Films that contain iron: work function, net spin moment per atom and density of states near the Fermi level

Computed with LDA (CP2K 2026.2): work function, net spin moment per atom and density of states near the Fermi level for 17 films that contain iron. The structures were relaxed with PBEsol beforehand.

| crystal | crystal structure | film | work function (eV) | net moment per atom (μB) | DOS within 0.2 eV of the Fermi level (states/eV per atom) |
|---|---|---|---|---|---|
| FeB4(010) | Pnnm | 5.3 Å | 6.13 | 0.1 | 0.43 |
| FeNi3B2(110) | Fmm2 | 5.4 Å | 4.82 | 0.5 | 0.88 |
| AlFe2B2(100) | Cmmm | 5.8 Å | 4.83 | 0.6 | 0.82 |
| FeNiB(010) | Ima2 | 5.0 Å | 3.90 | 0.9 | 0.86 |
| NaFe2Sb2(100) | I4/mmm | 3.5 Å | 4.35 | 1.0 | 0.56 |
| FeGe(001) | P2_13 | 4.6 Å | 4.59 | 1.0 | 0.86 |
| Fe3Ge2(11-20) | P-6m2 | 3.9 Å | 4.57 | 1.3 | 1.06 |
| MgFe2O3(001) | I4/mmm | 6.4 Å | 3.17 | 1.3 | 0.82 |
| Fe2B(101) | I4/mcm | 6.4 Å | 4.30 | 1.4 | 0.79 |
| AlFe2Co(110) | – | 8 Å, Al at the surface | 4.55 | 1.6 | 0.95 |
| FeNi(100) | C2/m | 4.1 Å | 4.87 | 1.8 | 1.18 |
| AlFe3(111) | Cu3Au type | 4.2 Å | 4.87 | 1.8 | 1.11 |
| GaFe3(110) | Fm-3m | 4.0 Å | 4.67 | 1.9 | 1.02 |
| MnFeCoNi(110) | Pmm2 | 4.0 Å | 4.29 | 2.2 | 1.01 |
| FeCo(100) | Cmmm | 7.0 Å | 3.69 | 2.3 | 1.09 |
| Mn2Fe3(100) | C2/m | 5.7 Å | 3.42 | 2.4 | 1.45 |
| Fe3Co(010) | Immm | 5.9 Å | 4.63 | 2.5 | 0.87 |

Mn2Fe3(100) has the highest density of states near the Fermi level (1.45 states/eV per atom), FeB4(010) the lowest (0.43 states/eV per atom). The density of states near the Fermi level and the net spin moment per atom tend to move together: higher density of states near the Fermi level, larger net spin moment per atom. An exception: FeNi3B2(110) has a higher density of states near the Fermi level than Fe2B(101) (0.88 states/eV per atom, 0.79 states/eV per atom), and still its net spin moment per atom is smaller (0.5 μB, 1.4 μB). Mean density of states near the Fermi level: 0.76 states/eV per atom for the 5 crystals that contain boron, 1.00 states/eV per atom for the others.